The following table gathers calculated values of the static permittivity, electronic permittivity, density and formation energy for 6 crystals that contain germanium. All of them come from PBE calculations carried out in VASP.

```
crystal	static relative permittivity	electronic relative permittivity	density (g/cm³)	formation energy (eV/atom)
SiGe2SnO8 (Pmmm)	17	4.38	5.8	-1.745
TiGe2SnO6 (R3m)	32	5.79	5.1	-1.766
Mg2ZrGeO6 (R3)	16	4.05	4.7	-2.594
Si2GeN4 (I-42d)	10	5.05	4.2	-0.663
Si5GeN8 (I-4)	10	4.86	3.8	-0.825
SiGeC4N8 (P-43m)	5	2.51	1.4	-0.009
```

The static permittivity and the formation energy broadly run against each other: where the static permittivity is higher, the formation energy is usually lower. The tendency breaks down for SiGe2SnO8 and Mg2ZrGeO6: SiGe2SnO8 has the higher static permittivity of the two (17 against 16), yet its formation energy (-1.745 eV/atom) is higher than that of Mg2ZrGeO6 (-2.594 eV/atom). Of the crystals in the table, SiGeC4N8 has the highest formation energy, at -0.009 eV/atom, and Mg2ZrGeO6 the lowest, at -2.594 eV/atom. Not every crystal considered here need be one that can be made. Some exist only on paper, and calculations of this kind cannot settle the question.